For 8 crystals that contain platinum, bulk modulus and transverse speed of sound were computed at the PET-OMat-S level using UPET and are summarized in the table.

```
crystal    structure  bulk modulus (GPa)  transverse speed of sound (km/s)
PtIrSi2       Pmn2_1              202.35                               2.8
Pd3PtS4         Fmmm               98.94                               1.9
PtPb3P2           P1               50.14                               1.3
Al2Ni3Pt3       Fmmm              197.21                               2.6
Fe2CoPt         Immm              177.02                               2.2
PtRu5          P-6m2              284.23                               3.2
Co2Ni5Pt      I4/mmm              189.74                               3.0
NiPt3Si4          Pm              170.11                               2.4
```

Crystals with a higher bulk modulus tend to have a higher transverse speed of sound. Compared with Co2Ni5Pt, PtIrSi2 has a higher bulk modulus (202.35 GPa against 189.74 GPa), while its transverse speed of sound is lower (2.8 km/s against 3.0 km/s). PtRu5 has the highest bulk modulus in the table (284.23 GPa), and PtPb3P2 has the lowest bulk modulus (50.14 GPa).